We report the maximum shift of a host atom, defect formation energy and outward shift of the neighbours of 8 point defects in crystals that contain tantalum. All values were computed with MACE-MPA-0 in MACE.

| crystal | crystal structure | defect | max. shift of a host atom (Å) | defect formation energy (eV) | mean outward shift of neighbours (Å) |
|---|---|---|---|---|---|
| Hf4TaC5 | I4/m | C vacancy (next to 4 Hf and 2 Ta), cell of 29 atoms | 0.17 | 1.3 | 0.105 |
| TaNbSi2C4 | P3m1 | C vacancy (next to 3 Si and 1 Ta), cell of 31 atoms | 0.27 | 1.4 | -0.031 |
| TaNbRu6 | P4/mmm | Ru vacancy (next to 4 Nb and 8 Ru), cell of 31 atoms | 0.05 | 2.3 | -0.022 |
| TaVBe2B2 | P-6m2 | B vacancy, cell of 23 atoms | 0.10 | 2.7 | -0.065 |
| TaWMo2 | Heusler | Ta vacancy, cell of 31 atoms | 0.03 | 3.8 | -0.026 |
| KLiTa2O6 | R3 | O vacancy (3-fold site), cell of 29 atoms | 0.93 | 5.5 | 0.124 |
| Ba4Ta2O9 | P6_3/m | Ba vacancy (site 1 of 3), cell of 29 atoms | 0.35 | 7.4 | 0.147 |
| Li2TaSbO6 | R3 | Sb vacancy, cell of 39 atoms | 0.51 | 11.7 | 0.252 |

In most cases, the crystals with a larger outward shift of the neighbours also have a larger maximum shift of a host atom. Compare the Ru vacancy in TaNbRu6 with the C vacancy in TaNbSi2C4. The outward shift of the neighbours is larger for the Ru vacancy in TaNbRu6 (-0.022 Å against -0.031 Å). The maximum shift of a host atom is smaller for the Ru vacancy in TaNbRu6 (0.05 Å against 0.27 Å). For the 3 crystals that contain oxygen, the outward shift of the neighbours averages 0.174 Å. For the others, it averages -0.008 Å.

Defect energies are for neutral defects. Atoms are exchanged with the pure elements.